**Calculation of volume per atom and band gap for crystals of space group R3m that contain oxygen**

Calculated values of the volume per atom and band gap are reported here for 10 crystals of space group R3m that contain oxygen. All calculations were carried out in Quantum ESPRESSO at the PBEsol level.

```
crystal,volume per atom (Å³),band gap (eV)
NaHO,10.1,3.35
NiAsO3,11.2,0.00
GaInCuO4,11.5,0.00
AlAgPt3O8,11.7,1.08
ZnO,11.8,0.70
Ga2Cd3O6,13.1,0.00
ScBiO3,14.3,2.76
KHO,14.4,3.50
CdO,16.2,0.00
HgO,17.3,0.00
```

The values show no evident connection between the band gap and the volume per atom.